**Surface energy, work function and density of states near the Fermi level across films with (101) faces**

Below you'll find surface energy, work function and density of states near the Fermi level for 6 films with (101) faces. These are calculated values. I used SIESTA with LDA.

\begin{tabular}{lrrrrr}
\hline
crystal & crystal structure & film & surface energy (J/m²) & work function (eV) & DOS within 0.2 eV of the Fermi level (states/eV per atom) \\
\hline
Hf2Si(101) & I4/mcm & 8.0 Å & 2.6 & 3.38 & 0.71 \\
BaRh2As2(101) & I4/mmm & 7.7 Å & 1.1 & 3.69 & 0.33 \\
PdPb2(101) & I4/mcm & 4.4 Å & 0.8 & 4.21 & 0.45 \\
Fe2B(101) & I4/mcm & 7.9 Å & 3.6 & 4.52 & 0.87 \\
AlNi(101) & CsCl type & 12.2 Å & 2.1 & 4.80 & 0.43 \\
CuO(101) & P4\_2/mmc & 7.6 Å & 1.2 & 5.71 & 0.67 \\
\hline
\end{tabular}

BaRh2As2(101) has the lowest density of states near the Fermi level here, 0.33 states/eV per atom. At the other end is Fe2B(101), with 0.87 states/eV per atom. Surface energy and density of states near the Fermi level tend to go together. Where the surface energy is higher, the density of states near the Fermi level is usually higher too. Compare BaRh2As2(101) with PdPb2(101). BaRh2As2(101) has a higher surface energy (1.1 J/m² against 0.8 J/m²). Its density of states near the Fermi level, though, is lower: 0.33 states/eV per atom against 0.45 states/eV per atom.